## Films that contain nitrogen: ionisation energy, electron affinity and band gap

Below are PBE results for 8 films that contain nitrogen. The calculations were run in Quantum ESPRESSO 7.5 and give the ionisation energy, electron affinity and band gap of each crystal.

```
crystal            crystal structure                     film  ionisation energy (eV)  electron affinity (eV)  band gap (eV)
ScAlInN3(100)                      –  10 Å, Sc at the surface                    3.46                    2.07          1.394
La2YSc3In3N9(010)                  –   7 Å, La at the surface                    3.35                    2.12          1.229
Sc2AlN3(110)                  I4/mmm                    4.4 Å                    3.56                    2.43          1.131
AlN(10-10)                  wurtzite                   16.3 Å                    5.63                    2.92          2.710
Sc3Al2InN6(11-20)                  –   9 Å, In at the surface                    3.74                    3.24          0.500
Al4InN5(10-10)                     –  14 Å, In at the surface                    4.66                    3.95          0.714
AlGa2In3N6(10-10)               P31m                   10.1 Å                    5.39                    4.54          0.852
CdGeN2(11-20)                    R3m                    5.0 Å                    5.25                    4.89          0.362
```

The band gap of AlN(10-10) is the largest in this set, at 2.710 eV. At the other end, CdGeN2(11-20) has a band gap of 0.362 eV. There is an inverse tendency between electron affinity and band gap. Crystals with a larger electron affinity mostly show a smaller band gap. Compare AlN(10-10) with La2YSc3In3N9(010). The electron affinity is 2.92 eV for AlN(10-10) and 2.12 eV for La2YSc3In3N9(010). The band gap, however, is 2.710 eV for AlN(10-10) and 1.229 eV for La2YSc3In3N9(010), so that of AlN(10-10) is larger.